Point defects in crystals that contain cadmium: outward shift of the neighbours, maximum shift of a host atom and maximum gap near the Fermi level

Collected below are 12 point defects in crystals that contain cadmium and their outward shift of the neighbours, maximum shift of a host atom and maximum gap near the Fermi level, each value the result of an r2SCAN calculation in the unnamed plane-wave code.

```
crystal	crystal structure	defect	mean outward shift of neighbours (Å)	max. shift of a host atom (Å)	max. gap near the Fermi level (eV)
ZnAl3GaCdO8	R3m	Al vacancy, cell of 27 atoms	0.19	0.3	2.64
Ga2CdSe4	I-4	Se vacancy, cell of 34 atoms	-0.16	0.6	2.01
Cd2SeS	P-4m2	Se vacancy, cell of 31 atoms	-0.46	0.5	1.80
Mg2ZnCdO4	Cm	O vacancy (site 2 of 8), cell of 31 atoms	-0.03	0.5	1.64
ZnCdTe2	Cm	Zn vacancy (site 1 of 2), cell of 31 atoms	-0.12	0.2	1.46
MgCdSe2	P3m1	Se-on-Mg antisite, cell of 36 atoms	0.12	0.2	1.38
Zn3Cd2Te2S3	R3m	Te vacancy (site 2 of 2), cell of 29 atoms	-0.21	1.0	1.17
CdSnO3	R3c	Sn-on-Cd antisite, cell of 40 atoms	0.10	0.1	1.02
Zn3CdAs8	C222	As vacancy (next to 2 As, 1 Cd and 1 Zn), cell of 23 atoms	-0.10	0.7	0.85
ZnCdTeSe	Cm	Zn-on-Cd antisite (site 2 of 3), cell of 24 atoms	-0.13	0.2	0.61
CdHg2Te2Se	P3m1	Cd vacancy, cell of 23 atoms	-0.12	0.3	0.29
HgCdTe2	P3m1	Te-on-Cd antisite, cell of 36 atoms	0.19	0.3	0.28
```

In this table, maximum gap near the Fermi level and maximum shift of a host atom show no clear relation to each other. On average, the maximum gap near the Fermi level comes to 0.76 eV for the 5 crystals that contain tellurium, and to 1.62 eV for the rest.